## Crystals of four elements and their calculated maximum zone-centre phonon frequency without LO shift, Young's modulus, minimum optical phonon frequency and density

The table below lists the maximum zone-centre phonon frequency without LO shift, Young's modulus, minimum optical phonon frequency and density of 13 crystals of four elements, as calculated with MACE-MPA-0+D3(BJ) in MACE.

| crystal | max. phonon at Γ, no LO shift (cm⁻¹) | Young's modulus (GPa) | min. optical phonon at Γ (cm⁻¹) | density (g/cm³) |
|---|---|---|---|---|
| BaSrTeO (P4/mmm) | 181.1 | 67.64 | −146.3 | 4.9 |
| Li2TaNbO6 (Pmm2) | 863.1 | 148.77 | 75.0 | 5.0 |
| ScGaIn2Sb4 (P3m1) | 215.1 | 28.62 | 15.5 | 5.2 |
| Ga3In3TeSe5 (Cm) | 253.8 | 42.91 | 45.1 | 5.3 |
| BaTiAl2O6 (P4/mmm) | 922.9 | 238.12 | −313.5 | 5.3 |
| Ga4CdSb4S (R3m) | 305.3 | 58.87 | 28.4 | 5.4 |
| In3AsPN (Cm) | 479.1 | 70.74 | 58.9 | 5.7 |
| Zn3Cd2HgSe6 (P3m1) | 224.5 | 42.94 | 17.7 | 5.9 |
| ZnCdSnO4 (Pmma) | 652.2 | 125.06 | 46.5 | 6.5 |
| PtSnSe2S2 (P2/m) | 299.5 | 66.88 | 83.2 | 6.7 |
| Mo3Te2Se3S (Cm) | 369.6 | 58.95 | 70.4 | 7.0 |
| Cs2Pt3Se2S2 (Fmm2) | 309.7 | 18.20 | 40.4 | 7.4 |
| W2Mo2TeSe7 (Pm) | 311.6 | 79.45 | 59.2 | 8.2 |

- The Young's modulus ranges from 18.20 GPa for Cs2Pt3Se2S2 to 238.12 GPa for BaTiAl2O6.
- A general tendency may be observed here: the higher the maximum zone-centre phonon frequency without LO shift, the higher, as a rule, the Young's modulus.
- The tendency does not hold in every case. Compare Cs2Pt3Se2S2 and BaSrTeO: the former has the higher maximum zone-centre phonon frequency without LO shift (309.7 cm⁻¹ against 181.1 cm⁻¹), but its Young's modulus is lower (18.20 GPa against 67.64 GPa).
- Averaged over the 4 crystals that contain oxygen, the Young's modulus is 144.90 GPa. For the remaining crystals the mean is 51.95 GPa.

The negative entries in the table are to be read as imaginary frequencies. A structure that shows such a frequency is not stable in the form considered.